This table holds calculated density of states near the Fermi level, distance to the site's neighbours and change in volume per atom for 13 vanadium-doped crystals that contain molybdenum. The calculations were done in the unnamed code at the r2SCAN level.

```
crystal	crystal structure	defect	DOS within 0.4 eV of the Fermi level (states/eV per atom)	mean distance to neighbours (Å)	change in volume (%)
TaMoN	P4/nmm	V-doped, cell of 24 atoms	0.295	2.1869	-1.15
MoSi2	I4/mmm	V-doped, cell of 27 atoms	0.193	2.5767	-0.64
WMo3N4	Cm	V-doped, cell of 32 atoms	0.385	2.1406	-0.88
Al5Mo	R-3c	V-doped, cell of 48 atoms	0.235	2.7536	-0.20
MoN	P6_3mc	V-doped, cell of 32 atoms	0.394	2.1195	-0.80
PtMo3	Pm-3n	V-doped, cell of 32 atoms	0.970	2.8844	-0.36
TaW2Mo2N5	P-6m2	V-doped, cell of 40 atoms	0.479	2.1484	-0.77
Mo3Ge	Pm-3n	V-doped, cell of 32 atoms	0.485	2.8459	-0.54
GaMo2C	P6_3/mmc	V-doped, cell of 32 atoms	0.562	2.0221	-0.72
WMo2C3	P-6m2	V-doped, cell of 24 atoms	0.244	2.1750	-0.99
TiAl6Mo	C2/m	V-doped, cell of 48 atoms	0.254	2.7642	-0.13
WMo	C2/m	V-doped, cell of 24 atoms	0.503	2.7182	-0.67
TiTa4Mo5	P4/mmm	V-doped, cell of 40 atoms	0.891	2.7179	-0.41
```

The density of states near the Fermi level ranges from 0.193 states/eV per atom for V-doped MoSi2 to 0.970 states/eV per atom for V-doped PtMo3. The density of states near the Fermi level does not follow the change in volume per atom in any clear way here.